The table lists 17 crystals of space group R-3c together with their maximum atomic spin moment and mean nearest-neighbour distance, as calculated with PBE in VASP 6.6.1.

```
crystal  max. spin moment of an atom (μB)  mean nearest-neighbour distance (Å)
CoCO3                                 2.6                                1.463
FeCO3                                 3.6                                1.471
MnCO3                                 4.5                                1.481
MnBO3                                 3.8                                1.521
TiBO3                                 0.9                                1.527
RuH3                                  0.3                                1.744
CrF3                                  2.8                                1.931
VF3                                   1.9                                1.947
FeF3                                  4.2                                1.963
GdAlO3                                6.8                                1.990
LuCrO3                                2.6                                2.006
PrAlO3                                1.9                                2.012
YCrO3                                 2.6                                2.024
ScTiO3                                0.7                                2.024
TlFeO3                                2.8                                2.033
GdGaO3                                6.8                                2.051
Mn2S3                                 2.0                                2.278
```

Put side by side, the maximum atomic spin moment and mean nearest-neighbour distance values show no clear pattern.